# Table of change in volume per atom, density of states near the Fermi level and distance to the site's neighbours for point defects in crystals that contain aluminium

The table lists the change in volume per atom, density of states near the Fermi level and distance to the site's neighbours of 12 point defects in crystals that contain aluminium, calculated with PBEsol in VASP.

| crystal | crystal structure | defect | change in volume (%) | DOS within 0.4 eV of the Fermi level (states/eV per atom) | mean distance to neighbours (Å) |
|---|---|---|---|---|---|
| Ti2Al5Ag | P2 | 12.5% W | -0.55 | 0.66 | 2.7983 |
| AlNiCuMo | P4mm | 25% Ag | 3.10 | 0.58 | 2.7242 |
| Y2AlSi2 | Immm | 14.3% In | 1.02 | 0.43 | 2.7051 |
| Al4CoNi3 | P4/mmm | 8.33% Pt, +1.5% biaxial strain in the (001) plane | 1.09 | 0.54 | 2.6928 |
| La2Al3In | Pmm2 | 16.7% Zn | -0.15 | 0.61 | 2.6800 |
| MgAl2Cu | Cmcm | 25% Li | 1.87 | 0.28 | 2.6493 |
| Al2Au | antifluorite | Pd-doped, cell of 24 atoms | -0.66 | 0.31 | 2.5431 |
| AlFeCo2 | Heusler | Mn-doped, cell of 32 atoms | 0.05 | 0.44 | 2.4548 |
| ScAlInAs3 | P3m1 | 8.33% C | -3.56 | 0.27 | 2.3862 |
| Al6CoNi | P-6m2 | 16.7% Zn | -1.04 | 0.22 | 2.3857 |
| Zr2HfAlC4 | Pmmm | 12.5% Nb | -1.24 | 0.33 | 2.2336 |
| AlGaAsN | P3m1 | 25% Ge | 1.06 | 0.22 | 1.9422 |

The density of states near the Fermi level and the distance to the site's neighbours tend to increase together across the table. A counterexample is La2Al3In with 16.7% Zn, whose density of states near the Fermi level of 0.61 states/eV per atom is higher than the 0.43 states/eV per atom of Y2AlSi2 with 14.3% In, while its distance to the site's neighbours, 2.6800 Å, is smaller than the 2.7051 Å found for Y2AlSi2 with 14.3% In. The comparison of Mn-doped AlFeCo2 with MgAl2Cu with 25% Li runs counter to the tendency as well: a higher density of states near the Fermi level, 0.44 states/eV per atom as opposed to 0.28 states/eV per atom, goes with a distance to the site's neighbours that is smaller, 2.4548 Å as opposed to 2.6493 Å.